Defect formation energy and density of states near the Fermi level for a set of carbon interstitials

Below are defect formation energy and density of states near the Fermi level for 14 carbon interstitials. These are calculated values, obtained with r2SCAN in VASP.

```
crystal,crystal structure,defect,defect formation energy (eV),DOS within 0.4 eV of the Fermi level (states/eV per atom)
Hf2CN,C2/m,"C interstitial, cell of 33 atoms",4.52,0.187
Ge3C,P2/m,"C interstitial, cell of 33 atoms",-1.01,0.204
Hf4CN3,I4/mmm,"C interstitial, cell of 33 atoms",4.63,0.213
Nb5C2N3,Cm,"C interstitial, cell of 31 atoms",1.89,0.261
Ti3WC4,R-3m,"C interstitial, cell of 33 atoms",5.06,0.266
Ti4TaC4,I4/m,"C interstitial, cell of 37 atoms",-2.57,0.287
Al4CuPt,R-3m,"C interstitial, cell of 25 atoms",2.35,0.295
TiTaCN,R3m,"C interstitial, cell of 29 atoms",5.32,0.326
SrGa2Au2,P4/nmm,"C interstitial, cell of 31 atoms",2.75,0.374
Ti6CN5,C2/m,"C interstitial, cell of 25 atoms",6.16,0.381
Tl2Au,I4/mcm,"C interstitial, cell of 25 atoms",3.60,0.394
Ti7WC4,R3m,"C interstitial, cell of 25 atoms",-2.35,0.467
V2H,I4_1/amd,"C interstitial, cell of 25 atoms",-0.74,0.525
SrCa3,Cu3Au type,"C interstitial, cell of 33 atoms",0.40,1.053
```

The density of states near the Fermi level ranges from 0.187 states/eV per atom for the C interstitial in Hf2CN to 1.053 states/eV per atom for the C interstitial in SrCa3. For these crystals, the density of states near the Fermi level and the defect formation energy appear unrelated. Defect energies are given for neutral defects. Atoms are exchanged with the pure elements.